The table below lists the outward shift of the neighbours, defect formation energy and maximum shift of a host atom of 15 point defects in crystals that contain silicon, calculated with PET-MAD-S 1.6 in UPET 0.3.1.

```
crystal	crystal structure	defect	mean outward shift of neighbours (Å)	defect formation energy (eV)	max. shift of a host atom (Å)
Ni3PtSi4	R3	Pt-on-Si antisite (next to 6 Ni, 1 Pt and 6 Si), cell of 32 atoms	0.05	-1.432	0.226
Si5Ge7Sn2	Imm2	Si-on-Sn antisite, cell of 28 atoms	-0.17	-0.135	0.194
Si3Ge	Amm2	Ge-on-Si antisite (next to 4 Si), +0.75% biaxial strain in the (11-20) plane, cell of 32 atoms	0.03	-0.083	0.036
TiTaSi2	P-6m2	Si vacancy, cell of 35 atoms	-0.12	0.900	1.440
PtRuRe2Si2	Pmn2_1	Pt vacancy, cell of 23 atoms	-0.23	1.996	0.302
PtIrSiGe	Pmc2_1	Pt vacancy, cell of 31 atoms	-0.05	1.998	0.254
YTaBe2Si2	P-3m1	Ta vacancy, cell of 23 atoms	-0.05	2.244	0.098
SiGe5N8	R-3m	N vacancy (next to 4 Ge), cell of 27 atoms	-0.03	2.591	0.156
Si15C	Amm2	Si vacancy (site 5 of 11), cell of 31 atoms	0.10	2.620	0.420
Si2Ge3Sn	P3m1	Si vacancy (site 2 of 2), cell of 23 atoms	-0.24	2.621	0.370
Si3Ge3N8	R-3m	Ge-on-Si antisite, cell of 28 atoms	0.06	2.752	0.067
Si7Ge	R3m	Si vacancy (site 2 of 7), cell of 31 atoms	-0.05	3.837	0.244
Nb2MoSi6	C222	Nb vacancy, cell of 35 atoms	-0.06	3.881	0.133
HfSi4C5	I-4	Si-on-C antisite (next to 1 Hf and 3 Si), cell of 40 atoms	0.31	4.099	0.467
NbSi3C4	P3m1	Si vacancy (site 3 of 3), cell of 31 atoms	0.27	6.929	0.277
```

Knowing the defect formation energy of a crystal in this table tells you little about its maximum shift of a host atom. Looking at the maximum shift of a host atom, the Ge-on-Si antisite in Si3Ge is at the low end of the table with 0.036 Å and the Si vacancy in TiTaSi2 at the high end with 1.440 Å. Each defect is neutral, and its energy is taken relative to the pure elements, with which atoms are exchanged.